Calculated formation energy, volume per atom and band gap of crystals that contain potassium

Listed are 12 crystals that contain potassium with their formation energy, volume per atom and band gap, as calculated by PBEsol in VASP. Unlike the other values, the mean atomic mass was not calculated but taken from the formula.

```
crystal,formation energy (eV/atom),volume per atom (Å³),mean atomic mass (u),band gap (eV)
CsKPdCl4 (Imma),-1.431,32.4,60,1.645
KTi2PC (P4mm),-0.430,21.5,36,0.000
KAlSnO4 (P31c),-2.140,17.4,36,2.678
KLiAgI3 (Pmm2),-1.094,34.5,89,2.438
Rb2KCrF6 (Fm-3m),-2.819,17.0,38,2.377
K4AgAuSbP (Cm),-0.411,30.2,77,1.003
KLaZrHfO6 (F-43m),-3.249,13.8,54,2.719
KAlSiO4 (P31c),-2.859,14.5,23,4.524
KTi2BiO6 (Pmm2),-2.563,12.6,44,2.574
K4AgAuP2 (Cm),-0.408,27.3,65,0.963
KLaTaFeO6 (F-43m),-2.524,12.3,51,0.000
K2Bi4S7 (C2/c),-0.588,28.2,88,1.149
```

- KTi2BiO6 and KLaTaFeO6 have nearly the same formation energy (−2.563 eV/atom and −2.524 eV/atom) but clearly different values of the band gap (2.574 eV and 0.000 eV).
- The formation energy and the band gap tend to move in opposite directions, a higher formation energy usually being accompanied by a smaller band gap.
- The tendency does not hold for K2Bi4S7 compared with KLaTaFeO6. With formation energy values of −0.588 eV/atom and −2.524 eV/atom, their band gaps are 1.149 eV and 0.000 eV, so the band gap of K2Bi4S7 is larger.
- Averaged over the 3 crystals that contain phosphorus, the band gap is 0.655 eV. For the remaining crystals the average is 2.234 eV.